### Calculated volume per atom, minimum optical phonon frequency and Fermi velocity of crystals of space group I4/mmm

I have now computed volume per atom, minimum optical phonon frequency and Fermi velocity for 6 crystals of space group I4/mmm with optB88-vdW, running CP2K, and the results are collected in the following table.

```
crystal  volume per atom (Å³)  min. optical phonon at Γ (cm⁻¹)  mean Fermi velocity (×10⁵ m/s)
Hf2Au                    20.4                            76.69                           4.795
TaAu2                    17.6                           109.33                           3.725
NbAu2                    17.9                           125.13                           3.259
AlTc2                    14.3                           253.48                           4.267
LuC2                     12.7                           318.30                          10.074
YC2                      13.8                           329.39                           9.460
```

Of the crystals in the table, Hf2Au has the largest volume per atom (20.4 Å³) and LuC2 the smallest volume per atom (12.7 Å³). Broadly, a crystal with a higher minimum optical phonon frequency has a smaller volume per atom in these results. The trend fails for NbAu2 and TaAu2. NbAu2 leads in minimum optical phonon frequency, 125.13 cm⁻¹ to 109.33 cm⁻¹, and yet its volume per atom of 17.9 Å³ is larger than the 17.6 Å³ of TaAu2.